### Electron affinity and surface energy of films with (10-10) faces

This file covers 14 films with (10-10) faces. Their electron affinity and surface energy are results of calculations with r2SCAN in VASP 6.6.1, not measured values.

```
crystal,crystal structure,film,electron affinity (eV),surface energy (J/m²)
CsICl2(10-10),R-3m,3.6 Å,3.62,0.118
Sn3N4(10-10),P6_3/m,7.6 Å,6.03,1.480
ZnSe(10-10),wurtzite,10.4 Å,3.70,0.380
MgCd5SeS5(10-10),P31m,12.4 Å,4.09,0.422
GaAs(10-10),wurtzite,10.3 Å,3.77,0.615
ZnS(10-10),wurtzite,9.8 Å,3.38,0.495
Cs2ScCoBr6(10-10),P-3m1,13.1 Å,2.35,0.117
ZnO(10-10),wurtzite,8.5 Å,4.51,1.103
ZrSiC2(10-10),P6_3mc,5.7 Å,2.77,1.433
MgTe(10-10),NiAs type,10.9 Å,4.09,0.481
Zn2CdHg3Se3S3(10-10),P31m,12.4 Å,4.59,0.260
Mg2SnS3(10-10),P-3m1,16.4 Å,2.90,0.672
Al5GaN6(10-10),P31m,4.7 Å,3.13,2.607
MgZn3Cd2S6(10-10),P31m,17.6 Å,3.73,0.406
```

These data do not suggest a clear dependence of the electron affinity on the surface energy. Within the table, the surface energy is highest for Al5GaN6(10-10), at 2.607 J/m², and lowest for Cs2ScCoBr6(10-10), at 0.117 J/m².